Table of ionisation energy and minimum direct gap for films with (11-20) faces that contain oxygen

The table lists ionisation energy and minimum direct gap for 11 films with (11-20) faces that contain oxygen, calculated at the PBE level with SIESTA. The crystal structures were relaxed beforehand with PBEsol.

<table>
<tr><th>crystal</th><th>crystal structure</th><th>film</th><th>ionisation energy (eV)</th><th>minimum direct gap (eV)</th></tr>
<tr><td>AlAuO2(11-20)</td><td>R-3m</td><td>4.3 Å</td><td>4.71</td><td>0.863</td></tr>
<tr><td>AlInCdO4(11-20)</td><td>R3m</td><td>5.0 Å</td><td>5.48</td><td>1.082</td></tr>
<tr><td>HfZnO3(11-20)</td><td>R3c</td><td>10.6 Å</td><td>6.51</td><td>3.146</td></tr>
<tr><td>CuScO2(11-20)</td><td>P6_3/mmc</td><td>6.4 Å</td><td>4.21</td><td>2.410</td></tr>
<tr><td>ScAlO3(11-20)</td><td>R3c</td><td>5.1 Å</td><td>6.34</td><td>3.688</td></tr>
<tr><td>MgAlInO4(11-20)</td><td>R3m</td><td>8.2 Å</td><td>5.61</td><td>1.945</td></tr>
<tr><td>LaYO3(11-20)</td><td>P-3m1</td><td>7.6 Å</td><td>3.85</td><td>3.254</td></tr>
<tr><td>MgHgO2(11-20)</td><td>P3m1</td><td>8.4 Å</td><td>5.49</td><td>1.035</td></tr>
<tr><td>ScGaHgO4(11-20)</td><td>R3m</td><td>6.7 Å</td><td>5.94</td><td>1.800</td></tr>
<tr><td>MgGaInO4(11-20)</td><td>R3m</td><td>5.0 Å</td><td>5.62</td><td>1.626</td></tr>
<tr><td>AlGaO3(11-20)</td><td>R-3</td><td>4.9 Å</td><td>6.73</td><td>2.110</td></tr>
</table>

The ionisation energy and the minimum direct gap show no clear relation in this table. Among these crystals, the largest minimum direct gap belongs to ScAlO3(11-20) and the smallest minimum direct gap to AlAuO2(11-20).